Effective electron mass and minimum direct gap for a set of crystals of space group Amm2 that contain oxygen

Using LAK in VASP, we obtained the effective electron mass and minimum direct gap of 7 crystals of space group Amm2 that contain oxygen. The table shows them. Structural relaxation was done separately, with r2SCAN. The mean atomic mass comes from the chemical formula, not from the calculations.

| crystal | mean atomic mass (u) | electron mass (mₑ) | minimum direct gap (eV) |
|---|---|---|---|
| Zr3HfO8 | 48.3 | 0.913 | 4.904 |
| Zr2HfSiO8 | 43.1 | 0.892 | 4.333 |
| Hf4ZnCdO10 | 65.7 | 0.489 | 4.210 |
| HfTiAl4O10 | 30.9 | 4.224 | 3.895 |
| Zr2HfGeO8 | 46.8 | 0.642 | 3.462 |
| CrMoO6 | 30.5 | 0.977 | 2.166 |
| Ba2TiPbO6 | 62.6 | 0.447 | 1.555 |

HfTiAl4O10 has the largest effective electron mass, 4.224 mₑ. Ba2TiPbO6 has the smallest effective electron mass, 0.447 mₑ. In most cases, a higher mean atomic mass goes with a smaller effective electron mass. Compare Zr3HfO8 with Zr2HfSiO8. The mean atomic mass of Zr3HfO8 is higher, at 48.3 u against 43.1 u. But its effective electron mass is larger, at 0.913 mₑ against 0.892 mₑ.